The rows hold 8 crystals of three elements. Their minimum direct gaps are calculated values, obtained with PBEsol in GPAW. Before these calculations, each structure was relaxed with PBE. The mean atomic mass is not a calculated result. It follows from the formula.

| crystal | structure | minimum direct gap (eV) | mean atomic mass (u) |
|---|---|---|---|
| Ga4As3P | Amm2 | 0.44 | 66.8 |
| CdSnO3 | R32 | 0.44 | 55.8 |
| ScAlN2 | I4_1/amd | 0.95 | 25.0 |
| Cs2PbCl6 | Fm-3m | 1.40 | 76.2 |
| Ag2PbO2 | C2/c | 1.57 | 91.0 |
| SrTiO3 | P6_3/mmc | 1.78 | 36.7 |
| LiInO2 | I4_1/amd | 2.25 | 38.4 |
| Hf3TiO8 | Amm2 | 2.85 | 59.3 |

The mean atomic mass does not follow the minimum direct gap in any clear way. Split the table. The 5 crystals that contain oxygen average 1.78 eV in minimum direct gap, the remaining ones 0.93 eV.